**Density of states near the Fermi level, degree of spin polarisation near the Fermi level and net spin moment per atom results for crystals of space group C2/m**

Calculations with PBEsol in GPAW 26.7.0 were carried out for 9 crystals of space group C2/m. The table lists the resulting density of states near the Fermi level, degree of spin polarisation near the Fermi level and net spin moment per atom. The mean atomic mass was not a result of the calculations. It followed from the chemical formula.

```
crystal     DOS within 0.2 eV of the Fermi level (states/eV per atom)  degree of spin polarisation (%)  mean atomic mass (u)  net moment per atom (μB)
Sr2NbRuO6                                                       0.335                               73                    47                     0.099
Na2CoNiO4                                                       0.353                               99                    28                     0.125
HfRuSn2O6                                                       0.395                               61                    61                     0.193
MnAl2B6                                                         0.288                               21                    19                     0.195
AlFe2BiO6                                                       0.355                               22                    44                     0.429
SrZrFe4Ge4                                                      0.642                                4                    69                     0.701
FeAu3                                                           0.686                               61                   162                     0.770
Fe2Ni3                                                          0.925                               63                    58                     1.404
Fe5Ni                                                           1.106                               28                    56                     2.164
```

In most cases, the crystals with the larger net spin moment per atom also showed the higher density of states near the Fermi level. MnAl2B6 and Na2CoNiO4 went against this trend. MnAl2B6 had the larger net spin moment per atom of the two (0.195 μB against 0.125 μB), yet its density of states near the Fermi level was lower: 0.288 states/eV per atom against 0.353 states/eV per atom.